The table below lists the maximum atomic spin moment, degree of spin polarisation near the Fermi level and density of states near the Fermi level of 12 crystals that contain silver, which I calculated with PBE in GPAW. The geometries came from an earlier relaxation with PBEsol. The mean atomic mass did not need a calculation and simply followed from the chemical formula.

\begin{tabular}{lrrrrr}
\hline
crystal & structure & max. spin moment of an atom (μB) & mean atomic mass (u) & degree of spin polarisation (\%) & DOS within 0.2 eV of the Fermi level (states/eV per atom) \\
\hline
In2Co3Ag3Bi2 & Pmm2 & 1.2 & 115 & 33.52 & 0.51 \\
Co2AgIr & P4/mmm & 1.8 & 104 & 51.13 & 1.11 \\
V2AgSb3 & P-4m2 & 0.9 & 96 & 6.87 & 0.54 \\
CoAg3 & Pmmm & 1.7 & 96 & 69.88 & 0.96 \\
Mn2AgAuAs2 & P-4m2 & 3.4 & 94 & 12.25 & 0.44 \\
CoCuAg2 & Pmm2 & 1.6 & 85 & 67.56 & 0.93 \\
CoAg & WC type & 1.8 & 83 & 70.58 & 1.03 \\
CoAg & R-3m & 1.8 & 83 & 71.67 & 1.04 \\
CoCuAg & P3m1 & 1.6 & 77 & 61.56 & 0.81 \\
Mn2CuAgAs2 & P-4m2 & 3.1 & 72 & 21.25 & 0.56 \\
Co3Ag & Pmmm & 1.7 & 71 & 71.50 & 1.09 \\
K2AgRuF6 & Fm-3m & 0.8 & 40 & 100.00 & 0.76 \\
\hline
\end{tabular}

Across these crystals, knowing the density of states near the Fermi level told little about the maximum atomic spin moment. The smallest maximum atomic spin moment belonged to K2AgRuF6 (0.8 μB) and the largest maximum atomic spin moment to Mn2AgAuAs2 (3.4 μB).